For 10 point defects in crystals that contain zirconium, the outward shift of the neighbours, maximum shift of a host atom and defect formation energy given below were obtained from MACE-MPA-0+D3(BJ) calculations performed in MACE 0.3.16.

| crystal | crystal structure | defect | mean outward shift of neighbours (Å) | max. shift of a host atom (Å) | defect formation energy (eV) |
|---|---|---|---|---|---|
| ZrI2Cl2 | P2/c | Cl vacancy, cell of 29 atoms | 0.25 | 0.353 | 3.302 |
| ZrSnSeS3 | P3m1 | Sn vacancy, cell of 23 atoms | 0.02 | 1.136 | 3.695 |
| Cs2ZrI3Br3 | R3m | Cs vacancy (site 2 of 2), cell of 35 atoms | 0.02 | 0.072 | 3.782 |
| ZrO2 | P4_2/nmc | Zr vacancy, cell of 23 atoms | 0.33 | 0.542 | 5.170 |
| ZrHfO4 | I-4m2 | O vacancy (next to 1 Hf and 2 Zr), cell of 29 atoms | 0.10 | 0.134 | 6.182 |
| ZrSO | P4/nmm | Zr vacancy, cell of 47 atoms | 0.14 | 0.148 | 6.189 |
| ZrSnSe2S2 | P3m1 | Zr vacancy, cell of 23 atoms | 0.18 | 1.156 | 6.360 |
| ZrSnS4 | P3m1 | Zr vacancy, cell of 23 atoms | 0.02 | 1.020 | 6.565 |
| ZrTi3O8 | Pmm2 | Zr vacancy, cell of 47 atoms | 0.32 | 1.028 | 13.190 |
| Zr2HfTiO8 | I-4 | Zr vacancy (8-fold site), cell of 23 atoms | 0.20 | 0.349 | 16.073 |

The mean outward shift of the neighbours is 0.07 Å among the 3 crystals that contain tin and 0.19 Å among the remainder. In this set, outward shift of the neighbours and defect formation energy do not appear to be related in any clear way. The defects considered carry no charge, and the energies refer to exchange of atoms with the pure elements.